Electron affinity and ionisation energy across a set of films with (11-20) faces that contain nitrogen

This section looks at 16 films with (11-20) faces that contain nitrogen. For each of them, the electron affinity and ionisation energy were calculated with LDA, using SIESTA 5.4.2. The crystal structures used here had been relaxed beforehand with a different method, PBEsol.

```
crystal           crystal structure    film  electron affinity (eV)  ionisation energy (eV)
Sr2N(11-20)                    R-3m   7.6 Å                     1.0                     1.0
Y2ScInN4(11-20)                 R3m   6.7 Å                     2.5                     3.6
Y2ScAlN4(11-20)                 R3m   8.1 Å                     2.5                     3.0
ScGaN2(11-20)                   R3m   6.6 Å                     2.6                     4.4
InBSbN(11-20)                   R3m   3.6 Å                     3.6                     4.9
GaInSbN(11-20)                 P3m1   3.9 Å                     3.6                     5.0
AlB3N4(11-20)                  P3m1   4.0 Å                     3.9                     5.5
ScGa2InN4(11-20)               P3m1   5.0 Å                     4.0                     5.0
TaWN2(11-20)                   P3m1   6.1 Å                     4.0                     4.0
AlGaAsN(11-20)                 P3m1  10.6 Å                     4.2                     4.6
InAlN2(11-20)                   R3m   8.3 Å                     4.5                     5.4
AlGaPN(11-20)                   R3m   8.6 Å                     4.5                     4.8
ZnSiN2(11-20)                   R3m   4.6 Å                     4.7                     5.7
AlBAsN(11-20)                   R3m   4.9 Å                     4.7                     5.0
Al2InAsN2(11-20)               P3m1   5.2 Å                     4.8                     4.9
InN(11-20)                 wurtzite   5.3 Å                     5.0                     5.4
```

The electron affinity and the ionisation energy seem to follow each other: in most cases, a crystal with a larger electron affinity also has a higher ionisation energy. Al2InAsN2(11-20) and AlB3N4(11-20) go against this tendency. Al2InAsN2(11-20) has the larger electron affinity of the two (4.8 eV against 3.9 eV), but its ionisation energy (4.9 eV) is lower than that of AlB3N4(11-20) (5.5 eV).

Of the crystals in the table, InN(11-20) has the largest electron affinity, at 5.0 eV, and Sr2N(11-20) has the smallest electron affinity, at 1.0 eV. Taking only the 4 crystals that contain scandium, the mean electron affinity comes out as 2.9 eV, compared with 4.0 eV for the remaining ones.